### Results for crystals that contain carbon: formation energy and elastic constant C13

The table below lists the formation energy and elastic constant C13 I have calculated so far for 9 crystals that contain carbon, using PBEsol in the unnamed code.

| crystal | structure | formation energy (eV/atom) | C13 (GPa) |
|---|---|---|---|
| YIn3C3 | P6_3/mmc | 0.466 | 57.24 |
| ScIn3C3 | P6_3/mmc | 0.525 | 59.47 |
| ScGa3C3 | P6_3/mmc | 0.048 | 64.72 |
| TiVC | P4/nmm | −0.595 | 129.50 |
| Zr3CN2 | P-3m1 | −1.627 | 159.80 |
| TiMo3CN3 | P3m1 | −0.779 | 187.42 |
| ZrMo3CN3 | P3m1 | −0.697 | 192.24 |
| TaNb3CN3 | P3m1 | −0.635 | 197.68 |
| NbMo3CN3 | P3m1 | −0.681 | 207.17 |

On the whole, a lower formation energy is mostly found in the crystals whose elastic constant C13 is higher. The trend does not hold for TaNb3CN3 and Zr3CN2. Although the elastic constant C13 of TaNb3CN3 is higher (197.68 GPa compared with 159.80 GPa), its formation energy of −0.635 eV/atom is higher than the −1.627 eV/atom of Zr3CN2.

I split the table: the mean elastic constant C13 is 188.86 GPa for the 5 crystals that contain nitrogen and 77.73 GPa for the remaining ones. I find the highest elastic constant C13 for NbMo3CN3, at 207.17 GPa, and the lowest elastic constant C13 for YIn3C3, at 57.24 GPa.

Whether all of these crystals can actually be made is not shown by calculations like these, and some of them exist only on paper.